For 11 crystals of space group Pm-3m, the shear modulus, minimum optical phonon frequency and Poisson's ratio were calculated at the PET-MAD-S 1.6 level using UPET. The results are collected in the following table.

| crystal | shear modulus (GPa) | min. optical phonon at Γ (cm⁻¹) | Poisson's ratio |
|---|---|---|---|
| Sc4CN3 | 148.3 | 245.94 | 0.1792 |
| Ti4BN3 | 175.0 | 236.04 | 0.2182 |
| MgHf3N4 | 174.3 | 140.08 | 0.2111 |
| ScIn3N4 | 112.7 | 129.01 | 0.2448 |
| Hf3CuN4 | 152.8 | 83.85 | 0.2640 |
| La3YC | 18.7 | 62.15 | 0.2779 |
| Cu4Br3Cl | 10.2 | -66.29 | 0.4271 |
| Li4Br3Cl | 19.3 | -87.43 | 0.2301 |
| Mg3GaP | 20.2 | -95.98 | 0.3058 |
| Ta3WC4 | 153.4 | -97.58 | 0.2717 |
| ScZn3B | 7.2 | -172.04 | 0.4616 |

The Poisson's ratio is highest for ScZn3B and lowest for Sc4CN3, at 0.4616 and 0.1792 respectively. The Poisson's ratio and the minimum optical phonon frequency tend to run in opposite directions: where the Poisson's ratio is higher, the minimum optical phonon frequency is usually lower. The trend does not hold for every pair. Cu4Br3Cl has the higher Poisson's ratio (0.4271 against 0.2717), yet its minimum optical phonon frequency is higher than that of Ta3WC4 (-66.29 cm⁻¹ against -97.58 cm⁻¹). Averaged over the 5 crystals that contain nitrogen, the Poisson's ratio is 0.2235, compared with 0.3290 for the remaining crystals. The table of phonon frequencies should be read with one convention in mind: a negative value marks an imaginary frequency. Where such a value occurs, the structure is not stable in this form.